**Results for crystals that contain indium: volume per atom and band gap**

GPAW calculations at the PBEsol+D3 level provide the volume per atom and band gap listed here for 17 crystals that contain indium.

```
crystal            volume per atom (Å³)  band gap (eV)
GaInAs2 (P-4m2)                  25.014            0.0
InAs (rock salt)                 22.009            0.0
GaInTe2 (P-3m1)                  31.364            0.0
InSb (wurtzite)                  33.689            0.0
InSe (rock salt)                 23.902            0.0
AlGaInSb3 (P3m1)                 30.157            0.0
In2AsP (P3m1)                    26.130            0.2
InBiTeSe2 (R3m)                  26.979            0.3
InCuO2 (P6_3/mmc)                13.477            0.4
AlIn2As3 (I-4m2)                 25.723            0.4
GaInN2 (Pmn2_1)                  13.342            0.4
InSe (C2/m)                      24.887            0.6
AlGaIn2N4 (Pm)                   12.969            0.8
GaInS2 (P-6m2)                   23.034            1.0
In2O3 (R-3c)                     12.571            1.2
AlIn3O6 (R3)                     11.418            1.8
AlInO3 (R3c)                     10.154            2.5
```

- Of all entries, InSb has the largest volume per atom, at 33.689 Å³, and AlInO3 the smallest, at 10.154 Å³.
- Volume per atom and band gap tend to move in opposite directions here: a larger band gap mostly comes with a smaller volume per atom.
- Against the tendency, AlIn2As3 has a larger band gap than InAs (0.4 eV against 0.0 eV) and still a volume per atom that is larger, 25.723 Å³ against 22.009 Å³.
- Volume per atom averages 11.905 Å³ among the 4 crystals that contain oxygen and 24.554 Å³ among the others.

Measured band gaps are usually larger than those calculated with PBEsol+D3.